This table lists the effective hole mass, minimum direct gap and volume per atom of 9 crystals that contain strontium. All values were calculated with PBEsol in Quantum ESPRESSO. Not all of these crystals may be possible to make. Calculations of this kind do not show it, and some exist only on paper.

| crystal | hole mass (mₑ) | minimum direct gap (eV) | volume per atom (Å³) |
|---|---|---|---|
| SrCaTi2O6 (Imm2) | 1.76 | 2.319 | 11.45 |
| Sr2ZrO4 (I4/mmm) | 1.48 | 3.261 | 15.19 |
| SrCaO2 (Pnma) | 1.28 | 3.109 | 15.48 |
| Ba2SrTi3O9 (P4mm) | 1.19 | 2.240 | 12.43 |
| SrMgSe2 (R-3m) | 0.34 | 2.247 | 24.71 |
| SrTiSeO2 (Pmm2) | 0.33 | 1.187 | 17.38 |
| SrHf2PbSe6 (Amm2) | 0.26 | 0.501 | 26.36 |
| SrAg2Te2 (P-3m1) | 0.18 | 0.818 | 28.10 |
| Sr2AuP (Heusler) | 0.15 | 0.894 | 25.37 |

For SrAg2Te2 the volume per atom is 28.10 Å³. No crystal in the table goes above that. For SrCaTi2O6 it is 11.45 Å³, and none goes below. Now compare effective hole mass and volume per atom. Crystals with a larger effective hole mass mostly have a smaller volume per atom. This is a tendency, not a strict rule. The trend does not hold for every pair. Compare Sr2ZrO4 with Ba2SrTi3O9. The effective hole mass of Sr2ZrO4 is 1.48 mₑ, that of Ba2SrTi3O9 is 1.19 mₑ. But the volume per atom of Sr2ZrO4 is larger, at 15.19 Å³ against 12.43 Å³.